In the table, calculated values of the bulk modulus, elastic constant C11, shear modulus and formation energy are given for 6 crystals that contain fluorine. The calculations were performed with ABINIT 10.8.3 at the WC level.

| crystal | bulk modulus (GPa) | C11 (GPa) | shear modulus (GPa) | formation energy (eV/atom) |
|---|---|---|---|---|
| CaF2 (fluorite) | 86 | 166 | 42.21 | -4.00 |
| BaF2 (fluorite) | 61 | 95 | 26.13 | -3.92 |
| KMgF3 (cubic perovskite) | 71 | 134 | 46.01 | -3.29 |
| RbMgF3 (cubic perovskite) | 71 | 124 | 45.04 | -3.26 |
| CsMgF3 (cubic perovskite) | 69 | 108 | 40.40 | -3.20 |
| MgAgF3 (cubic perovskite) | 88 | 162 | 39.78 | -2.43 |

No clear relation between the bulk modulus and the formation energy is apparent in this table. Of all entries, MgAgF3 has the highest formation energy and CaF2 the lowest, with -2.43 eV/atom and -4.00 eV/atom respectively. In the series KMgF3 -3.29 eV/atom, RbMgF3 -3.26 eV/atom, CsMgF3 -3.20 eV/atom, where a single element is replaced by the next element down its group, the formation energy rises at each step.